### Density, band gap and volume per atom of crystals of four elements

The table lists the density, band gap and volume per atom of 9 crystals of four elements. All values were calculated with PBEsol in the unnamed plane-wave code.

```
crystal              density (g/cm³)  band gap (eV)  volume per atom (Å³)
La4AgAu3Sb8 (P-42m)             9.13           0.00                  25.3
ZrTlCuSe3 (Cmcm)                7.24           0.19                  22.8
BaCuSF (P4/nmm)                 5.73           1.48                  18.2
LaRuAsO (P4/nmm)                7.79           0.00                  17.6
LaRuPO (P4/nmm)                 7.05           0.00                  16.9
Na2AgSbF6 (I4/m)                3.88           1.85                  16.7
LuCrAsO (P4/nmm)                8.80           0.00                  15.0
Sr2MgMoO6 (I4/m)                5.35           2.27                  12.2
MgInGaO4 (R3m)                  5.55           2.07                  11.7
```

The density ranges from 3.88 g/cm³ for Na2AgSbF6 to 9.13 g/cm³ for La4AgAu3Sb8. In most cases a higher density goes with a smaller band gap. This is a tendency, not a law. Compare ZrTlCuSe3 and LaRuPO. The density of ZrTlCuSe3 is higher: 7.24 g/cm³ against 7.05 g/cm³. But its band gap is larger: 0.19 eV against 0.00 eV. Crystals that contain lanthanum: 3 entries, mean density 7.99 g/cm³. All others: mean density 6.09 g/cm³.

PBEsol usually gives band gaps below the measured ones.